Calculated maximum gap near the Fermi level, change in volume per atom, substitution energy and distance to the site's neighbours of tellurium-doped crystals

The table lists the maximum gap near the Fermi level, change in volume per atom, substitution energy and distance to the site's neighbours of 9 tellurium-doped crystals. All values were calculated with r2SCAN in the unnamed code.

| crystal | crystal structure | defect | max. gap near the Fermi level (eV) | change in volume (%) | substitution energy (eV) | mean distance to neighbours (Å) |
|---|---|---|---|---|---|---|
| Zn2SeS | P-4m2 | Te-doped, cell of 32 atoms | 2.036 | 2.4 | 1.061 | 2.59 |
| ZnS | P6_3mc | Te-doped, cell of 32 atoms | 2.203 | 2.6 | 1.446 | 2.54 |
| Sr2ZnSb2 | Ibam | Te-doped, cell of 30 atoms | 0.241 | 0.0 | -0.570 | 2.95 |
| Cd5S4O | I-4m2 | Te-doped, cell of 30 atoms | 1.015 | 2.2 | 0.901 | 2.77 |
| Al4SbAs2P | P-42m | Te-doped, cell of 32 atoms | 1.023 | 2.1 | 1.252 | 2.73 |
| Al4SbAsP2 | R3m | Te-doped, cell of 32 atoms | 0.905 | -0.5 | 0.264 | 2.68 |
| MgCd5S6 | P3m1 | Te-doped, cell of 36 atoms | 1.534 | 1.9 | 0.815 | 2.78 |
| MgZn2Cd2S5 | R3m | Te-doped, cell of 40 atoms | 1.962 | 2.0 | 1.731 | 2.64 |
| Cu3AsS4 | Pmn2_1 | Te-doped, cell of 32 atoms | 0.971 | 2.6 | 1.026 | 2.52 |

The substitution energy and the maximum gap near the Fermi level tend to rise together. Some crystals do not follow this. Te-doped Cu3AsS4 and Te-doped MgCd5S6 do not fit the tendency. The substitution energy is 1.026 eV for Te-doped Cu3AsS4 and 0.815 eV for Te-doped MgCd5S6. The maximum gap near the Fermi level is 0.971 eV for Te-doped Cu3AsS4 and 1.534 eV for Te-doped MgCd5S6, so the maximum gap near the Fermi level of Te-doped Cu3AsS4 is smaller. The maximum gap near the Fermi level is largest for Te-doped ZnS, with 2.203 eV. It is smallest for Te-doped Sr2ZnSb2, with 0.241 eV. Defect energies refer to neutral defects. The reference for added or removed atoms is the pure elements.